What follows is a table of 9 crystals of space group P-3m1 together with their density and formation energy, each value calculated with PBEsol+D3 in SIESTA.

```
crystal    density (g/cm³)  formation energy (eV/atom)
MgB2Br8              3.601                       −0.90
Rb3BrCl2             3.060                       −2.25
K3BrCl2              2.326                       −2.22
MgB2Cl8              2.124                       −1.22
Cs3BrCl2             3.582                       −2.33
Na3BrCl2             2.653                       −2.03
MgB2I8               4.297                       −0.55
NaAg3C2O6            5.125                       −0.97
MgZnO2               5.372                       −2.25
```

Of the crystals in the table, MgB2I8 has the highest formation energy, at −0.55 eV/atom, and Cs3BrCl2 the lowest formation energy, at −2.33 eV/atom. In this table, formation energy and density show no clear relation to each other. The formation energy drops steadily through the series Na3BrCl2 −2.03 eV/atom, K3BrCl2 −2.22 eV/atom, Rb3BrCl2 −2.25 eV/atom, Cs3BrCl2 −2.33 eV/atom, where one element is replaced by the next one down its group.